Below are 8 point defects in crystals that contain lead. Their maximum atomic spin moment and maximum gap near the Fermi level come from r2SCAN+rVV10 calculations run in the unnamed code.

```json
[
  {"crystal": "PbS", "crystal structure": "rock salt", "defect": "S-on-Pb antisite, cell of 32 atoms", "max. spin moment of an atom (μB)": 0.4, "max. gap near the Fermi level (eV)": 0.207},
  {"crystal": "PbTe", "crystal structure": "rock salt", "defect": "V-doped, cell of 32 atoms", "max. spin moment of an atom (μB)": 2.8, "max. gap near the Fermi level (eV)": 0.684},
  {"crystal": "PbTiO3", "crystal structure": "P4mm", "defect": "V-doped, cell of 40 atoms", "max. spin moment of an atom (μB)": 0.7, "max. gap near the Fermi level (eV)": 1.138},
  {"crystal": "SnPb3O4", "crystal structure": "I4mm", "defect": "Cu-doped, cell of 32 atoms", "max. spin moment of an atom (μB)": 0.6, "max. gap near the Fermi level (eV)": 1.153},
  {"crystal": "PbBr2", "crystal structure": "P3m1", "defect": "Br-on-Pb antisite (site 2 of 3), cell of 36 atoms", "max. spin moment of an atom (μB)": 0.2, "max. gap near the Fermi level (eV)": 1.458},
  {"crystal": "Ti3Pb2O8", "crystal structure": "C2/m", "defect": "Ga-doped, cell of 26 atoms", "max. spin moment of an atom (μB)": 0.4, "max. gap near the Fermi level (eV)": 1.994},
  {"crystal": "SnPb2I6", "crystal structure": "P-3m1", "defect": "Te-doped, cell of 36 atoms", "max. spin moment of an atom (μB)": 0.3, "max. gap near the Fermi level (eV)": 2.047},
  {"crystal": "PbI2", "crystal structure": "P3m1", "defect": "Se-doped, cell of 36 atoms", "max. spin moment of an atom (μB)": 0.3, "max. gap near the Fermi level (eV)": 2.439}
]
```

No crystal here has a maximum atomic spin moment above that of V-doped PbTe, which is 2.8 μB, and none has one below that of the Br-on-Pb antisite in PbBr2, which is 0.2 μB. Crystals with a larger maximum gap near the Fermi level mostly have a smaller maximum atomic spin moment, though not in every case. Compare V-doped PbTiO3 and the S-on-Pb antisite in PbS: the maximum gap near the Fermi level is 1.138 eV for V-doped PbTiO3 and 0.207 eV for the S-on-Pb antisite in PbS, while the maximum atomic spin moment is 0.7 μB and 0.4 μB. So here the larger maximum gap near the Fermi level goes with the larger maximum atomic spin moment.